The table below lists the lattice parameter c and Debye temperature of 8 crystals of space group P4/mmm that contain platinum, all calculated with r2SCAN in VASP 6.6.1.

```
crystal  c (Å)  elastic Debye temperature (K)
K2PtCl4  4.125                         176.78
PdPt     3.930                         256.27
HgPt     3.929                         176.91
NiPt2Sn  3.905                         302.79
TaPt     4.107                         335.04
AuPt     4.091                         176.00
Pt2SeS   5.157                         235.01
LaPt2Sn  3.676                         159.95
```

The Debye temperature and the lattice parameter c did not follow each other in any clear way here.